Ionisation energy, minimum direct gap and electron affinity of films that contain silicon

For each of 9 films that contain silicon, the ionisation energy, minimum direct gap and electron affinity were calculated with HSE06 in VASP and entered in the table below. The crystal structures had been relaxed beforehand with PBE.

```
crystal,crystal structure,film,ionisation energy (eV),minimum direct gap (eV),electron affinity (eV)
SiSn(100),Pmm2,"10.7 Å, H-capped",4.88,1.490,3.394
SiGeSn(010),Cm,"8.4 Å, H-capped",5.02,1.847,3.250
SiGe5(11-20),P3m1,"6.1 Å, H-capped",5.10,2.176,3.128
SiGe2(100),Pmn2_1,"6.0 Å, H-capped",5.15,2.255,2.897
Si2Sn(100),C2/m,"6.2 Å, H-capped",5.25,1.797,3.450
Si3Sn(11-20),P3m1,"6.1 Å, H-capped",5.54,3.095,2.854
MgSiN2(010),Pna2_1,16.2 Å,6.37,4.476,2.109
MgSiP2(010),Pna2_1,4.0 Å,6.41,2.430,4.025
HfSiO4(10-10),P6_3mc,5.1 Å,8.77,6.068,2.705
```

Sorting the table by minimum direct gap shows the electron affinity decreasing for the most part. An exception is MgSiP2(010): its minimum direct gap is larger than that of SiGeSn(010) (2.430 eV against 1.847 eV), yet its electron affinity is larger (4.025 eV against 3.250 eV). MgSiP2(010) shows the largest electron affinity in the table (4.025 eV), MgSiN2(010) the smallest (2.109 eV).